## Results: elastic constant C13, longitudinal speed of sound and elastic constant C44 of crystals that contain indium

This section reports the elastic constant C13, longitudinal speed of sound and elastic constant C44 of 13 crystals that contain indium. The values were calculated with UPET, using PET-MAD-S 1.6.

```json
[
  {"crystal": "V2In4O7", "structure": "P-3m1", "C13 (GPa)": 26.8, "longitudinal speed of sound (km/s)": 3.4, "C44 (GPa)": 10},
  {"crystal": "InAgCl2", "structure": "R-3m", "C13 (GPa)": 31.4, "longitudinal speed of sound (km/s)": 2.9, "C44 (GPa)": 10},
  {"crystal": "In2TeS2", "structure": "I4_1md", "C13 (GPa)": 10.3, "longitudinal speed of sound (km/s)": 2.8, "C44 (GPa)": 13},
  {"crystal": "GaIn5Sb6", "structure": "P3m1", "C13 (GPa)": 23.5, "longitudinal speed of sound (km/s)": 3.6, "C44 (GPa)": 17},
  {"crystal": "AlInBiAs", "structure": "P3m1", "C13 (GPa)": 24.8, "longitudinal speed of sound (km/s)": 3.7, "C44 (GPa)": 18},
  {"crystal": "AlInAg2Te4", "structure": "I-4", "C13 (GPa)": 37.4, "longitudinal speed of sound (km/s)": 3.3, "C44 (GPa)": 20},
  {"crystal": "InTlPN", "structure": "R3m", "C13 (GPa)": 52.2, "longitudinal speed of sound (km/s)": 4.1, "C44 (GPa)": 26},
  {"crystal": "Al2In4As3N3", "structure": "P3m1", "C13 (GPa)": 64.2, "longitudinal speed of sound (km/s)": 4.8, "C44 (GPa)": 30},
  {"crystal": "Mg4Al3In", "structure": "R-3m", "C13 (GPa)": 33.2, "longitudinal speed of sound (km/s)": 5.4, "C44 (GPa)": 31},
  {"crystal": "InCuPdBi", "structure": "P3m1", "C13 (GPa)": 66.8, "longitudinal speed of sound (km/s)": 3.3, "C44 (GPa)": 40},
  {"crystal": "YScIn2N4", "structure": "P3m1", "C13 (GPa)": 102.7, "longitudinal speed of sound (km/s)": 5.5, "C44 (GPa)": 54},
  {"crystal": "AlGaIn4N6", "structure": "P3m1", "C13 (GPa)": 95.8, "longitudinal speed of sound (km/s)": 6.2, "C44 (GPa)": 57},
  {"crystal": "ScInO3", "structure": "P6_3/mmc", "C13 (GPa)": 94.8, "longitudinal speed of sound (km/s)": 6.8, "C44 (GPa)": 66}
]
```

Of the crystals listed, ScInO3 has the highest longitudinal speed of sound, 6.8 km/s, and In2TeS2 has the lowest longitudinal speed of sound, 2.8 km/s. A broad positive relation between longitudinal speed of sound and elastic constant C44 is observed: a higher longitudinal speed of sound mostly goes with a higher elastic constant C44.

This does not hold for AlInBiAs compared with InCuPdBi. With a higher longitudinal speed of sound, 3.7 km/s versus 3.3 km/s, AlInBiAs nonetheless has a lower elastic constant C44, 18 GPa versus 40 GPa. A further exception is found for GaIn5Sb6 and AlInAg2Te4: GaIn5Sb6 has the higher longitudinal speed of sound (3.6 km/s against 3.3 km/s), yet its elastic constant C44 is lower than that of AlInAg2Te4 (17 GPa against 20 GPa). The 4 crystals that contain nitrogen have a mean longitudinal speed of sound of 5.2 km/s, against 3.9 km/s for the rest.